**Crystals of space group Imma that contain sulfur compared by lattice parameter a, formation energy and band gap**

Here we compare 10 crystals of space group Imma that contain sulfur by their lattice parameter a, formation energy and band gap. All values come from calculations with r2SCAN in the unnamed code.

| crystal | a (Å) | formation energy (eV/atom) | band gap (eV) |
|---|---|---|---|
| HfWS4 | 6.709 | -1.1328 | 0.00 |
| Y2Cu2SeSO2 | 5.427 | -2.2259 | 1.84 |
| ZnCdGeS4 | 7.363 | -0.5259 | 0.36 |
| Sn3PbSeS3 | 8.359 | -0.4697 | 0.00 |
| PtSnS4 | 7.147 | -0.5098 | 0.93 |
| TiWS4 | 6.657 | -1.0304 | 0.00 |
| SnSeS | 7.472 | -0.4636 | 0.74 |
| ZrSnS4 | 7.386 | -1.1018 | 0.67 |
| MgZnGeS4 | 7.308 | -0.7557 | 0.29 |
| WSnS4 | 6.775 | -0.5150 | 0.00 |

The smallest lattice parameter a belongs to Y2Cu2SeSO2 (5.427 Å), the largest lattice parameter a to Sn3PbSeS3 (8.359 Å). The formation energy and the lattice parameter a tend to rise together: a higher formation energy usually comes with a larger lattice parameter a. Compare WSnS4 with ZrSnS4: the formation energy is -0.5150 eV/atom for WSnS4 and -1.1018 eV/atom for ZrSnS4, while the lattice parameter a is 6.775 Å and 7.386 Å. So the crystal with the higher formation energy here has the smaller lattice parameter a. Crystals that contain tin, 5 in this table, reach a mean lattice parameter a of 7.428 Å, while the others average 6.693 Å.